**Calculated surface energy, band gap, ionisation energy and electron affinity of films with (001) faces that contain sulfur**

Each row of the table is one of 13 films with (001) faces that contain sulfur. The columns give the surface energy, band gap, ionisation energy and electron affinity from PBEsol calculations. Quantum ESPRESSO 7.5 was used for all of them.

| crystal | crystal structure | film | surface energy (J/m²) | band gap (eV) | ionisation energy (eV) | electron affinity (eV) |
|---|---|---|---|---|---|---|
| La2SO6(001) | C2/c | 4.0 Å | 0.8 | 4.190 | 5.3 | 1.15 |
| PbSO3(001) | Pnma | 10.2 Å | 0.3 | 3.442 | 6.0 | 2.60 |
| MgS(001) | rock salt | 12.9 Å | 0.5 | 2.700 | 5.5 | 2.81 |
| HfSO(001) | P2_13 | 8.4 Å | 1.6 | 2.186 | 5.1 | 2.92 |
| Bi2SO2(001) | Pnnm | 7.6 Å | 0.6 | 1.627 | 5.0 | 3.35 |
| InS(001) | Pnnm | 3.9 Å | 0.2 | 1.413 | 5.6 | 4.15 |
| SnS2(001) | Fd-3m | 5.2 Å | 0.4 | 1.277 | 5.9 | 4.64 |
| CdS2(001) | Pa-3 | 6.3 Å | 0.3 | 1.157 | 5.1 | 3.97 |
| BiS2(001) | C2/m | 22.0 Å | 0.2 | 0.983 | 4.9 | 3.91 |
| ZrS2(001) | P2_1/c | 12.4 Å | 0.9 | 0.977 | 5.4 | 4.46 |
| Cu2S(001) | P4_32_12 | 13.0 Å | 0.6 | 0.924 | 4.6 | 3.65 |
| TiCu4S4(001) | I-42m | 5.2 Å | 0.5 | 0.677 | 5.0 | 4.28 |
| Co2GeSeS2(001) | P2_1 | 16.6 Å | 0.9 | 0.148 | 5.1 | 4.94 |

The band gap is largest for La2SO6(001) (4.190 eV). It is smallest for Co2GeSeS2(001) (0.148 eV). Look at the band gap and the electron affinity side by side. Where the band gap is larger, the electron affinity is mostly smaller. One exception is SnS2(001) against Cu2S(001). SnS2(001) has the larger band gap (1.277 eV against 0.924 eV). Yet its electron affinity is larger: 4.64 eV against 3.65 eV. Split the table into two groups. The 4 crystals that contain oxygen average 2.861 eV in band gap. The rest average 1.140 eV.